We calculated the elastic constant C12, Young's modulus and volume per atom of 8 crystals that contain indium with r2SCAN, using the unnamed code, and collect the results in the table below.

| crystal | structure | C12 (GPa) | Young's modulus (GPa) | volume per atom (Å³) |
|---|---|---|---|---|
| AlInO3 | R3c | 163.85 | 273.25 | 10.2 |
| Sc3InO6 | R3 | 158.80 | 214.72 | 12.0 |
| Lu3InN4 | I4/mmm | 94.95 | 320.74 | 13.2 |
| Al2InBiAs2 | P3m1 | 37.13 | 65.98 | 27.5 |
| GaIn2SbAs2 | P3m1 | 36.09 | 73.92 | 28.7 |
| InSb | zinc blende | 32.82 | 56.67 | 35.2 |
| InAgSe2 | P-4m2 | 31.01 | 37.79 | 28.0 |
| InPS4 | I-4 | 5.16 | 32.96 | 25.0 |

Among the crystals considered, Lu3InN4 has the highest Young's modulus (320.74 GPa), whereas InPS4 has the lowest Young's modulus (32.96 GPa). A higher elastic constant C12 is, for most of the crystals, accompanied by a higher Young's modulus. For AlInO3 and Lu3InN4 the trend is reversed: AlInO3 has the higher elastic constant C12 of the two (163.85 GPa against 94.95 GPa), while its Young's modulus is lower (273.25 GPa against 320.74 GPa).